Calculated electron affinity, ionisation energy and band gap for films that contain oxygen

We calculate the electron affinity, ionisation energy and band gap of 10 films that contain oxygen with PBE+D3 in CP2K 2026.2 and collect the values in the table below. Before these calculations, PBEsol relaxes the crystal structures.

| crystal | crystal structure | film | electron affinity (eV) | ionisation energy (eV) | band gap (eV) |
|---|---|---|---|---|---|
| MgZn3O4(010) | Cm | 4.9 Å | 3.9 | 5.8 | 1.9 |
| LaAlO3(11-20) | R-3c | 8.0 Å | 2.4 | 6.2 | 3.8 |
| Li2GeO3(100) | Cmc2_1 | 9.6 Å | 2.5 | 6.3 | 3.8 |
| AlInCu2O4(11-20) | P-3m1 | 7.7 Å | 4.2 | 4.4 | 0.2 |
| AlInO3(11-20) | R3c | 5.2 Å | 4.9 | 6.5 | 1.7 |
| Cd2SnO4(010) | Pbam | 5.0 Å | 4.7 | 5.7 | 0.9 |
| SnO2(010) | Pbca | 4.8 Å | 6.0 | 8.4 | 2.4 |
| LiAlO2(001) | P4_12_12 | 4.7 Å | 2.6 | 6.2 | 3.5 |
| AlInCdO4(11-20) | R3m | 5.0 Å | 4.7 | 5.7 | 1.0 |
| AlGaO3(100) | C2/m | 17.5 Å | 3.7 | 6.9 | 3.2 |

Crystals that contain indium (3 of them) reach a mean band gap of 1.0 eV, against 2.8 eV for the rest. The electron affinity and the band gap largely move in opposite directions. SnO2(010) breaks the pattern relative to AlInCu2O4(11-20). Its electron affinity is larger (6.0 eV against 4.2 eV), and still its band gap is larger (2.4 eV against 0.2 eV).